Crystals of two elements: calculated elastic constant C12, Debye temperature and band gap

The table below lists the elastic constant C12, Debye temperature and band gap of 11 crystals of two elements, calculated with rVV10 in VASP.

```
crystal   structure  C12 (GPa)  elastic Debye temperature (K)  band gap (eV)
HfO2       I4_1/amd      99.27                            337            4.4
SnO2       I4_1/amd      66.49                            385            1.0
GeTe            R3m      19.64                            208            0.6
ThN       rock salt     100.55                            349            0.0
ZrC       rock salt     101.50                            687            0.0
InAg3    Cu3Au type      72.37                            180            0.0
TaC       rock salt     124.55                            561            0.0
La3In    Cu3Au type      30.49                            172            0.0
VC        rock salt     137.65                            937            0.0
HfC       rock salt     103.98                            533            0.0
TiC       rock salt     119.81                            910            0.0
```

Elastic constant C12 and Debye temperature tend to rise together here, with some exceptions. Against the tendency, HfO2 shows a higher elastic constant C12 than SnO2 (99.27 GPa vs. 66.49 GPa), while its Debye temperature is lower (337 K vs. 385 K). Splitting the table, the 5 crystals that contain carbon average 117.50 GPa in elastic constant C12, while the remaining ones average 64.80 GPa.